VASP 6.6.1 calculations with PBEsol supplied the minimum optical phonon frequency, maximum zone-centre phonon frequency without LO shift, band gap and mean nearest-neighbour distance of the 9 crystals that contain magnesium tabulated below.

```
crystal               min. optical phonon at Γ (cm⁻¹)  max. phonon at Γ, no LO shift (cm⁻¹)  band gap (eV)  mean nearest-neighbour distance (Å)
MgZn3O4 (Pmmm)                                 130.87                                   504          1.237                               2.1217
MgSeO4 (Cmcm)                                  114.27                                   933          2.957                               1.7194
Y3MgO (Pm-3m)                                  128.69                                   371          0.000                               2.5867
Mg3CdF8 (Cmmm)                                  63.88                                   509          4.818                               2.0112
MgCdHgTe3 (Imm2)                                26.12                                   257          0.586                               2.8002
Li2MgSn (P6_3/mmc)                              31.30                                   368          0.000                               2.8002
MgIr2Ge (Heusler)                              142.04                                   348          0.000                               2.6333
Mg2Ni (antifluorite)                           214.20                                   273          0.000                               2.6297
LuMgCuAs2 (P3m1)                                81.71                                   319          0.186                               2.5700
```

Crystals with a higher maximum zone-centre phonon frequency without LO shift tend to have a smaller mean nearest-neighbour distance. Li2MgSn runs against this tendency: its maximum zone-centre phonon frequency without LO shift of 368 cm⁻¹ is higher than that of Mg2Ni (273 cm⁻¹), yet its mean nearest-neighbour distance, 2.8002 Å, is larger than the 2.6297 Å of Mg2Ni.